## Table of volume per atom and minimum optical phonon frequency for crystals that contain tungsten

The table holds calculated volume per atom and minimum optical phonon frequency. It covers 6 crystals that contain tungsten. The method is LDA, and the program is SIESTA 5.4.2.

| crystal | volume per atom (Å³) | min. optical phonon at Γ (cm⁻¹) |
|---|---|---|
| WP2 (I4/mmm) | 13.391 | 169 |
| NiW2 (fluorite) | 15.177 | 131 |
| SrW2O6 (C2/m) | 13.476 | 112 |
| TiAl5CoW (P4/mmm) | 13.983 | 84 |
| BaSrW2O8 (I-4) | 14.864 | 58 |
| WMoTeSe3 (P3m1) | 20.771 | 31 |

Crystals with a larger volume per atom mostly have a lower minimum optical phonon frequency. Compare NiW2 with TiAl5CoW. The volume per atom of NiW2, 15.177 Å³, is larger than the 13.983 Å³ of TiAl5CoW. The minimum optical phonon frequency of NiW2, 131 cm⁻¹, is higher than the 84 cm⁻¹ of TiAl5CoW. This goes against the tendency. The volume per atom ranges from 13.391 Å³ for WP2 to 20.771 Å³ for WMoTeSe3. WP2 and SrW2O6 have nearly the same volume per atom, 13.391 Å³ and 13.476 Å³. Their minimum optical phonon frequencies differ clearly, at 169 cm⁻¹ and 112 cm⁻¹.